**Calculated outward shift of the neighbours, maximum shift of a host atom and defect formation energy for lutetium vacancies**

This entry records outward shift of the neighbours, maximum shift of a host atom and defect formation energy for 12 lutetium vacancies. None of the values are measured: each comes from a PBEsol calculation in VASP 6.6.1.

| crystal | crystal structure | defect | mean outward shift of neighbours (Å) | max. shift of a host atom (Å) | defect formation energy (eV) |
|---|---|---|---|---|---|
| LuPO4 | I4_1/amd | Lu vacancy, cell of 35 atoms | 0.072 | 0.092 | 15.3 |
| Lu2TaNbO8 | P2 | Lu vacancy (site 2 of 2), cell of 23 atoms | 0.170 | 0.338 | 14.6 |
| LuNbO4 | P2/c | Lu vacancy, cell of 23 atoms | 0.178 | 0.345 | 14.3 |
| LuTaO4 | P2/c | Lu vacancy, cell of 23 atoms | 0.258 | 0.802 | 13.5 |
| LaLuO3 | P-3m1 | Lu vacancy, cell of 29 atoms | 0.211 | 0.398 | 12.3 |
| LaLuCO | R3m | Lu vacancy, cell of 27 atoms | 0.364 | 0.430 | 5.8 |
| LuScNi2Sb2 | R3m | Lu vacancy, cell of 23 atoms | -0.019 | 0.070 | 3.9 |
| LuIr | CsCl type | Lu vacancy, cell of 31 atoms | 0.031 | 0.107 | 2.7 |
| Lu4CdNi | F-43m | Lu vacancy (next to 2 Ni), cell of 23 atoms | -0.025 | 0.093 | 2.7 |
| LuCu5 | I-4m2 | Lu vacancy, −2% biaxial strain in the (001) plane, cell of 23 atoms | -0.043 | 0.060 | 2.5 |
| LuPd3 | Cu3Au type | Lu vacancy, cell of 31 atoms | -0.053 | 0.053 | 2.3 |
| LuNiP | half-Heusler | Lu vacancy, cell of 23 atoms | -0.926 | 0.926 | 1.4 |

- Of the crystals listed, the Lu vacancy in LaLuCO has the largest outward shift of the neighbours, at 0.364 Å, whilst the Lu vacancy in LuNiP has the smallest, at -0.926 Å.
- Outward shift of the neighbours and defect formation energy broadly go together here: a larger outward shift of the neighbours usually comes with a higher defect formation energy.
- It does not hold for the Lu vacancy in LaLuCO against the Lu vacancy in LuPO4: outward shift of the neighbours 0.364 Å against 0.072 Å, but defect formation energy 5.8 eV against 15.3 eV, so the defect formation energy of the Lu vacancy in LaLuCO is lower.
- Averaged over the 3 crystals that contain nickel, the outward shift of the neighbours is -0.323 Å. For the remainder the average is 0.132 Å.

For the defect energies, atoms are exchanged with the pure elements, and the defects carry no charge.